**Mercury-doped crystals: change in volume per atom and distance to the site's neighbours**

For 12 mercury-doped crystals we computed the change in volume per atom and distance to the site's neighbours with PBE+D3(BJ) in GPAW, and the results are collected in the table.

```json
[
  {"crystal": "AlGa5As6", "crystal structure": "P3m1", "defect": "Hg-doped, cell of 36 atoms", "change in volume (%)": 0.977, "mean distance to neighbours (Å)": 2.60},
  {"crystal": "GaInTeSe", "crystal structure": "P-6m2", "defect": "Hg-doped, cell of 32 atoms", "change in volume (%)": -1.261, "mean distance to neighbours (Å)": 2.82},
  {"crystal": "Ga2In2TeSe3", "crystal structure": "P3m1", "defect": "Hg-doped, cell of 32 atoms", "change in volume (%)": -0.932, "mean distance to neighbours (Å)": 2.66},
  {"crystal": "Ga4TeSe3", "crystal structure": "P3m1", "defect": "Hg-doped, cell of 32 atoms", "change in volume (%)": 0.099, "mean distance to neighbours (Å)": 2.77},
  {"crystal": "Ga2TeSe", "crystal structure": "P-6m2", "defect": "Hg-doped, cell of 32 atoms", "change in volume (%)": -0.326, "mean distance to neighbours (Å)": 2.75},
  {"crystal": "GaIn3TeSe3", "crystal structure": "P3m1", "defect": "Hg-doped, cell of 32 atoms", "change in volume (%)": -1.086, "mean distance to neighbours (Å)": 2.83},
  {"crystal": "GaIn3Te2Se2", "crystal structure": "P3m1", "defect": "Hg-doped, cell of 32 atoms", "change in volume (%)": -1.040, "mean distance to neighbours (Å)": 2.82},
  {"crystal": "Ga2Tl2TeSe3", "crystal structure": "P3m1", "defect": "Hg-doped, cell of 32 atoms", "change in volume (%)": -1.217, "mean distance to neighbours (Å)": 2.68},
  {"crystal": "GaInTe2", "crystal structure": "P-6m2", "defect": "Hg-doped, cell of 32 atoms", "change in volume (%)": -1.407, "mean distance to neighbours (Å)": 2.82},
  {"crystal": "InSe", "crystal structure": "R3m", "defect": "Hg-doped, cell of 28 atoms", "change in volume (%)": -0.644, "mean distance to neighbours (Å)": 2.73},
  {"crystal": "Ga2In2Se3S", "crystal structure": "P3m1", "defect": "Hg-doped, cell of 32 atoms", "change in volume (%)": 0.181, "mean distance to neighbours (Å)": 2.63},
  {"crystal": "Al4TeSeS2", "crystal structure": "P3m1", "defect": "Hg-doped, cell of 32 atoms", "change in volume (%)": -0.649, "mean distance to neighbours (Å)": 2.65}
]
```

The change in volume per atom spans the range from -1.407 % for Hg-doped GaInTe2 to 0.977 % for Hg-doped AlGa5As6. The change in volume per atom and the distance to the site's neighbours broadly run against each other here. Where the change in volume per atom is larger, the distance to the site's neighbours is mostly smaller. Compare Hg-doped Ga4TeSe3 with Hg-doped Ga2In2TeSe3. Although Hg-doped Ga4TeSe3 has a larger change in volume per atom (0.099 % versus -0.932 %), its distance to the site's neighbours is larger (2.77 Å versus 2.66 Å). Another exception appears when Hg-doped Ga2TeSe is compared with Hg-doped Ga2Tl2TeSe3. Although Hg-doped Ga2TeSe has the larger change in volume per atom of the two (-0.326 % versus -1.217 %), its distance to the site's neighbours of 2.75 Å is larger than the value of 2.68 Å found for Hg-doped Ga2Tl2TeSe3. Averaged over the 9 crystals that contain tellurium, the change in volume per atom is -0.869 %. For the remaining crystals the average is 0.171 %.